## Volume per atom, bulk modulus and Young's modulus across crystals that contain nitrogen

The table below lists the volume per atom, bulk modulus and Young's modulus of 14 crystals that contain nitrogen, all calculated with MACE-MPA-0 in MACE 0.3.16.

| crystal | structure | volume per atom (Å³) | bulk modulus (GPa) | Young's modulus (GPa) |
|---|---|---|---|---|
| TiTa2NbN4 | P3m1 | 10.4 | 309 | 439.8 |
| V2W2CN3 | Pmm2 | 9.5 | 404 | 425.2 |
| TaNb3C2N2 | Pmm2 | 11.1 | 330 | 397.7 |
| ZrHfTi4N6 | C2 | 10.5 | 251 | 336.2 |
| Hf2Ti2CN | P2 | 14.4 | 171 | 230.5 |
| Si2N2O | Imm2 | 12.5 | 181 | 229.5 |
| Nb4CN3 | Pm-3m | 11.1 | 319 | 226.9 |
| ZrCrMoN3 | P3m1 | 10.4 | 221 | 198.2 |
| Al2Ga2PN3 | Pmm2 | 13.1 | 131 | 177.3 |
| Co3Ni3N2 | P321 | 9.5 | 183 | 175.1 |
| Hf3WMo2N6 | P3 | 11.5 | 240 | 120.6 |
| Ge2N2O | Imm2 | 14.1 | 75 | 114.3 |
| In3AgSe2N2 | P-4m2 | 21.6 | 72 | 60.3 |
| Al2GaSbAs2N2 | P3m1 | 18.7 | 80 | 37.6 |

The highest Young's modulus belongs to TiTa2NbN4 (439.8 GPa), the lowest to Al2GaSbAs2N2 (37.6 GPa). Crystals with a higher bulk modulus mostly have a higher Young's modulus as well, though not in every case.

Compare Hf3WMo2N6 and Hf2Ti2CN: Hf3WMo2N6 has a bulk modulus of 240 GPa and Hf2Ti2CN one of 171 GPa, so Hf3WMo2N6 has the higher bulk modulus. Its Young's modulus is lower, though: 120.6 GPa for Hf3WMo2N6, 230.5 GPa for Hf2Ti2CN. Averaged over the 3 crystals that contain niobium, the Young's modulus is 354.8 GPa. For the rest it is 191.3 GPa.

Keep in mind that some of these crystals exist only on paper. Calculations of this kind don't show which ones can be made.